Calculated values of mean nearest-neighbour distance, density and maximum atomic spin moment follow for 6 crystals that contain gadolinium. Method: LDA+U. Program: VASP. Mean atomic mass is taken from the formula rather than calculated.

```
crystal             mean nearest-neighbour distance (Å)  mean atomic mass (u)  density (g/cm³)  max. spin moment of an atom (μB)
GdIn3 (Cu3Au type)                                 3.21                 125.4             8.93                             6.933
GdBi (rock salt)                                   3.12                 183.1             9.97                             6.905
GdSb (rock salt)                                   3.06                 139.5             8.06                             6.901
GdAs (rock salt)                                   2.88                 116.1             8.03                             6.890
GdP (rock salt)                                    2.81                  94.1             7.01                             6.887
Gd2O3 (P-3m1)                                      2.29                  72.5             8.84                             6.858
```

GdIn3 has the largest mean nearest-neighbour distance in the table, at 3.21 Å, and Gd2O3 the smallest, at 2.29 Å. Every crystal holds the same rank in maximum atomic spin moment as in mean nearest-neighbour distance. In the series GdP 2.81 Å, GdAs 2.88 Å, GdSb 3.06 Å, GdBi 3.12 Å, one element moves down a group and the mean nearest-neighbour distance rises at each step.